### Data on band gaps for crystals of space group P1

This table contains calculated band gaps for 12 crystals of space group P1. Method: HSE06. Program: VASP. The crystal structures were relaxed beforehand with r2SCAN. Mean atomic masses are taken from the formulas, not from the calculations.

```
crystal         mean atomic mass (u)  band gap (eV)
LuScSiGeO7                      39.3          6.393
ZnAg2GeTe2Se2                   95.9          1.059
Li4SiGeS6                       26.7          3.791
ZnCd3Si2Ge2O12                  39.8          3.879
CuInS2                          60.6          0.544
ZnCu2GeTe2Se2                   84.8          0.857
MgGeSbAs                        73.4          0.000
ZnAu2GeTe2Se2                  118.1          1.810
TaV3O10                         35.3          3.120
AlCuS2                          38.7          2.000
ScGaSiGeO7                      29.8          5.843
Al4Cu4TeSe3S4                   53.4          2.427
```

The band gap is largest for LuScSiGeO7 (6.393 eV) and smallest for MgGeSbAs (0.000 eV). The table shows a tendency for the band gap to be smaller in crystals whose mean atomic mass is higher. An exception is LuScSiGeO7: its mean atomic mass is higher than that of Li4SiGeS6 (39.3 u against 26.7 u), but its band gap is larger (6.393 eV against 3.791 eV). The comparison of ZnAu2GeTe2Se2 with CuInS2 is also not in line with the tendency: ZnAu2GeTe2Se2 has the higher mean atomic mass of the two (118.1 u for ZnAu2GeTe2Se2, 60.6 u for CuInS2), and nevertheless its band gap is larger (1.810 eV for ZnAu2GeTe2Se2, 0.544 eV for CuInS2). In ZnCu2GeTe2Se2 0.857 eV, ZnAg2GeTe2Se2 1.059 eV, ZnAu2GeTe2Se2 1.810 eV, only one element changes, and the band gap increases with each step down its group. LuScSiGeO7 and AlCuS2 have nearly the same mean atomic mass (39.3 u and 38.7 u), but their band gap differs clearly: 6.393 eV and 2.000 eV. Mean band gap: 4.976 eV for the 4 crystals that contain silicon, 1.477 eV for the rest.